Values: minimum direct gap and effective hole mass of 13 crystals that contain indium, obtained from PBE calculations run in the unnamed code.

```
crystal     structure  minimum direct gap (eV)  hole mass (mₑ)
ScGaInN3         C2/c                    1.562            0.86
Al3Ga2InN6       P3m1                    1.268            0.74
YSc5In2N8         R3m                    1.324            0.44
Sc3InN4          Pmm2                    1.399            0.41
AlGa3In2N6       P3m1                    0.486            0.40
ScInO3            R3c                    2.722            1.81
Ga4InP5           R3m                    0.949            0.23
Al3InSb2P2         Cm                    0.930            0.19
Sc4InN5          R-3m                    1.433            0.40
TaInO4           Cmmm                    2.462            2.03
InBN2            P3m1                    0.338            0.23
Al3In2As5          C2                    0.808            0.16
Sc3InN4          R-3m                    1.671            0.40
```

In most pairs of crystals, the one with the larger minimum direct gap also has the larger effective hole mass. Sc3InN4 (R-3m) goes against this: its minimum direct gap is larger than that of Al3Ga2InN6 (1.671 eV against 1.268 eV), yet its effective hole mass is smaller (0.40 mₑ against 0.74 mₑ).